## Tabulated lattice parameter c, Young's modulus and bulk modulus for crystals of space group P2/m that contain fluorine

For 6 crystals of space group P2/m that contain fluorine, the lattice parameter c, Young's modulus and bulk modulus were computed with UPET 0.3.1 using PET-MAD-S 1.6. The values are collected in the table below.

| crystal | c (Å) | Young's modulus (GPa) | bulk modulus (GPa) |
|---|---|---|---|
| AlSbP2F2 | 5.70 | 57 | 56 |
| NaLi2F3 | 7.37 | 98 | 63 |
| LaLuF6 | 6.99 | 74 | 74 |
| La4H2N3F | 6.98 | 74 | 78 |
| LuYF6 | 6.76 | 105 | 86 |
| LuScF6 | 6.53 | 113 | 95 |

No crystal in the table exceeds NaLi2F3 in lattice parameter c (7.37 Å), and none falls below AlSbP2F2 (5.70 Å). The bulk modulus gives little indication of the lattice parameter c here.